Here we look at 12 crystals that contain carbon. The table shows their shear modulus and formation energy. We calculated these values with MACE-MPA-0, using MACE 0.3.16. Keep one limit in mind. These calculations do not show whether all of these crystals can be made. Some are known only on paper.

```
crystal,structure,shear modulus (GPa),formation energy (eV/atom)
HfTi2Nb3C5N,Cm,177.14,-0.882
TaAlC2,P4/mmm,117.97,-0.087
Nb2RuWC4,Pmm2,115.22,0.006
BPC2,P222_1,107.33,0.252
Nb6CN2,P-31c,92.44,-0.744
TiTa3Nb4C4,P3m1,92.41,-0.585
LaNbC2,P4/mmm,90.87,0.182
Mn6InAuC2,P4/mmm,78.08,-0.054
Sc5MnAl2C2,I4/mmm,74.47,-0.501
Si7Ge3C4,Imm2,49.24,0.188
Si2GeSn2C3,Fmm2,47.02,0.389
Zr2CN4,P-3m1,39.20,-1.071
```

Does the formation energy depend on the shear modulus here? The table gives no clear sign of it. Let us compare averages. The 3 crystals that contain nitrogen have a mean formation energy of -0.899 eV/atom. The rest have a mean formation energy of -0.023 eV/atom. The shear modulus hardly differs between TiTa3Nb4C4 (92.41 GPa) and LaNbC2 (90.87 GPa). The formation energy differs clearly: -0.585 eV/atom for TiTa3Nb4C4, 0.182 eV/atom for LaNbC2. Which crystal has the highest formation energy? The answer is Si2GeSn2C3, with 0.389 eV/atom. The lowest formation energy is found for Zr2CN4, with -1.071 eV/atom.